# Results for single layers: work function and density of states near the Fermi level

Calculations with r2SCAN in GPAW give the work function and density of states near the Fermi level listed below for 13 single layers. The structures entering these calculations were taken from an earlier relaxation with LDA.

```
crystal   work function (eV)  DOS within 0.2 eV of the Fermi level (states/eV per atom)
NbSnS4                   5.6                                                        0.4
La2TeI2                  3.7                                                        0.4
Bi2TeI2                  4.6                                                        0.5
In2SnTe4                 5.0                                                        0.2
MoSnS4                   5.8                                                        0.4
ReWSe4                   4.3                                                        0.4
Nb2CS2                   5.7                                                        0.3
MnPTe3                   4.2                                                        0.6
VWMoS6                   5.9                                                        0.4
NbVS4                    6.1                                                        0.8
TaSnSe4                  5.3                                                        0.4
NiSBr                    5.4                                                        0.6
NbWMoS6                  6.0                                                        0.3
```

The density of states near the Fermi level and the work function show no clear relation in this table. Among these crystals, the work function of NbVS4 is the largest, at 6.1 eV. That of La2TeI2 is the smallest, at 3.7 eV. The 7 crystals that contain sulfur have a mean work function of 5.8 eV, while the others have a mean of 4.5 eV.